# Crystals that contain gold: calculated formation energy, volume per atom and density

Using PBE+D3(BJ) in GPAW, we calculated the formation energy, volume per atom and density of 12 crystals that contain gold, which the table below summarizes.

| crystal | structure | formation energy (eV/atom) | volume per atom (Å³) | density (g/cm³) |
|---|---|---|---|---|
| LiAgAu2I8 | P-1 | −0.556 | 32.40 | 6.5 |
| Cs2Au2Br3Cl3 | Fmm2 | −1.125 | 32.32 | 5.2 |
| AuTeI | P2_1/c | −0.224 | 31.81 | 7.9 |
| Ba2InAuCl8 | P4mm | −1.629 | 28.88 | 4.2 |
| AgAuIBr | P3m1 | −0.197 | 28.67 | 7.4 |
| GaAuBr4 | C2/m | −0.642 | 28.54 | 5.7 |
| Au5HBr4 | I4/mmm | 0.026 | 26.96 | 8.0 |
| AuBiS2 | P3m1 | −0.014 | 26.55 | 7.3 |
| GaAuTeSe | P-3m1 | −0.119 | 24.65 | 8.0 |
| AlAuSe2 | Pmn2_1 | −0.350 | 23.28 | 6.8 |
| AlAuSeS | Pmm2 | −0.301 | 20.76 | 6.7 |
| AlAuPBr | R3m | −0.252 | 20.12 | 6.9 |

Where the density is higher, the formation energy is usually higher too. AuTeI departs from this trend. Its density is higher than that of AuBiS2 (7.9 g/cm³ against 7.3 g/cm³), yet its formation energy is lower (−0.224 eV/atom against −0.014 eV/atom).